Listed below are the calculated maximum shift of a host atom and maximum gap near the Fermi level of 9 point defects in crystals that contain bismuth. All values come from rev-vdW-DF2 calculations carried out in VASP.

\begin{tabular}{lrrrr}
\hline
crystal & crystal structure & defect & max. shift of a host atom (Å) & max. gap near the Fermi level (eV) \\
\hline
Bi4Te3S3 & R3m & S-on-Te antisite (site 2 of 3), cell of 30 atoms & 0.07 & 0.36 \\
Bi3TeSe2 & P3m1 & Se-on-Bi antisite (site 6 of 6), cell of 36 atoms & 0.12 & 0.28 \\
GeBiSbSe4 & R3m & Se vacancy (next to 3 Sb), cell of 27 atoms & 0.13 & 0.36 \\
GeBi2Sb2Te7 & P3m1 & Sb vacancy (site 1 of 2), cell of 35 atoms & 0.16 & 0.38 \\
BiBrO & P4/nmm & Bi vacancy, cell of 23 atoms & 0.23 & 2.32 \\
GeBi2Te2Se2 & R3m & Bi vacancy (site 1 of 2), cell of 27 atoms & 0.24 & 0.38 \\
PbBi2Te4 & R-3m & Cu interstitial, cell of 29 atoms & 0.34 & 0.47 \\
BiSI & Pnma & S interstitial, cell of 25 atoms & 0.74 & 1.08 \\
Bi2SeO5 & Aem2 & Xe interstitial, cell of 33 atoms & 0.83 & 2.60 \\
\hline
\end{tabular}

The table shows a tendency for the maximum shift of a host atom to be larger in crystals whose maximum gap near the Fermi level is larger. The tendency does not hold for every pair. For the Bi vacancy in BiBrO, the maximum gap near the Fermi level is larger than for the Cu interstitial in PbBi2Te4 (2.32 eV and 0.47 eV), but the maximum shift of a host atom is smaller (0.23 Å and 0.34 Å). The maximum shift of a host atom ranges from 0.07 Å for the S-on-Te antisite in Bi4Te3S3 to 0.83 Å for the Xe interstitial in Bi2SeO5. The 5 crystals that contain tellurium have a mean maximum shift of a host atom of 0.19 Å, while the others have a mean of 0.48 Å.